### Computed surface energy and mean nearest-neighbour distance of selected films with (11-20) faces

This table gives calculated values of the surface energy and mean nearest-neighbour distance for 15 films with (11-20) faces. All calculations were carried out with PET-MAD-S 1.6+D3(BJ) in UPET 0.3.1.

| crystal | crystal structure | film | surface energy (J/m²) | mean nearest-neighbour distance (Å) |
|---|---|---|---|---|
| ZnSiN2(11-20) | R3m | 9.2 Å | 1.46 | 1.750 |
| TiSiC2(11-20) | R3m | 4.8 Å | 2.42 | 1.863 |
| Al2CS(11-20) | R3m | 6.9 Å | 1.48 | 1.982 |
| ScAl2InN4(11-20) | R-3m | 4.6 Å | 3.08 | 2.028 |
| ScInPN(11-20) | R3m | 7.5 Å | 0.91 | 2.164 |
| Al3GaAsP3(11-20) | R3m | 5.8 Å | 1.12 | 2.340 |
| RbLaF4(11-20) | R-3m | 4.2 Å | 0.52 | 2.369 |
| AlGaIn2P4(11-20) | P3m1 | 6.1 Å | 0.89 | 2.397 |
| Zn4CdSe5(11-20) | R3m | 6.1 Å | 0.57 | 2.416 |
| AlInAs2(11-20) | R3m | 8.4 Å | 0.79 | 2.477 |
| ZnHgTeSe(11-20) | R3m | 6.4 Å | 0.33 | 2.539 |
| Zn2BeHg2Te5(11-20) | R3m | 8.8 Å | 0.33 | 2.600 |
| Zr2AuIrSn2(11-20) | R3m | 4.5 Å | 1.84 | 2.640 |
| CdHg4Te5(11-20) | R3m | 9.2 Å | 0.31 | 2.773 |
| BiSb(11-20) | R3m | 6.6 Å | 0.72 | 2.862 |

- Crystals with a higher surface energy tend to have a smaller mean nearest-neighbour distance, although the trend is not perfect.
- Compare Zr2AuIrSn2(11-20) with RbLaF4(11-20): Zr2AuIrSn2(11-20) has the higher surface energy (1.84 J/m² against 0.52 J/m²) but the larger mean nearest-neighbour distance (2.640 Å against 2.369 Å).
- Of the crystals in the table, ScAl2InN4(11-20) has the highest surface energy (3.08 J/m²) and CdHg4Te5(11-20) the lowest surface energy (0.31 J/m²).
- The 3 crystals that contain mercury have a mean surface energy of 0.32 J/m², compared with 1.32 J/m² for the others.